The table below gives the volume per atom, density and minimum optical phonon frequency of 13 crystals of space group Immm, which I calculated with MACE-MPA-0 in MACE 0.3.16. The mean atomic mass is not a calculated result but follows directly from the formula.

| crystal | volume per atom (Å³) | density (g/cm³) | mean atomic mass (u) | min. optical phonon at Γ (cm⁻¹) |
|---|---|---|---|---|
| NiRh2 | 13.27 | 11.037 | 88.2 | 130.64 |
| Al2GaN3 | 8.85 | 5.182 | 27.6 | 155.07 |
| Ta3WSi8 | 14.21 | 9.264 | 79.3 | 107.79 |
| CdPb2Se2S | 27.18 | 7.300 | 119.5 | -66.55 |
| ZrTiGe2Se8 | 24.70 | 5.132 | 76.3 | -83.28 |
| WB4 | 8.64 | 8.725 | 45.4 | 233.08 |
| NiIr2Si6 | 14.91 | 7.569 | 68.0 | 75.86 |
| Mg4ZnO5 | 9.75 | 4.132 | 24.3 | 124.13 |
| Zn2SnSe3 | 22.08 | 6.096 | 81.1 | -82.81 |
| Nb3WSi8 | 14.29 | 6.654 | 57.3 | 135.50 |
| Sc2InN3 | 11.89 | 5.743 | 41.1 | 130.93 |
| V3WSi8 | 12.95 | 5.997 | 46.8 | 138.46 |
| In3Au | 25.33 | 8.872 | 135.4 | 23.74 |

As a rule, a higher minimum optical phonon frequency goes with a smaller volume per atom here, with some exceptions. The tendency does not hold for Nb3WSi8 and Mg4ZnO5. Although Nb3WSi8 has the higher minimum optical phonon frequency, 135.50 cm⁻¹ compared with 124.13 cm⁻¹, its volume per atom of 14.29 Å³ is larger than the 9.75 Å³ of Mg4ZnO5. I find a steady decrease in minimum optical phonon frequency as one element moves down its group: V3WSi8 138.46 cm⁻¹, Nb3WSi8 135.50 cm⁻¹, Ta3WSi8 107.79 cm⁻¹. Negative values in the phonon frequency table stand for imaginary frequencies. Where one appears, I take it to mean that the structure is unstable as given.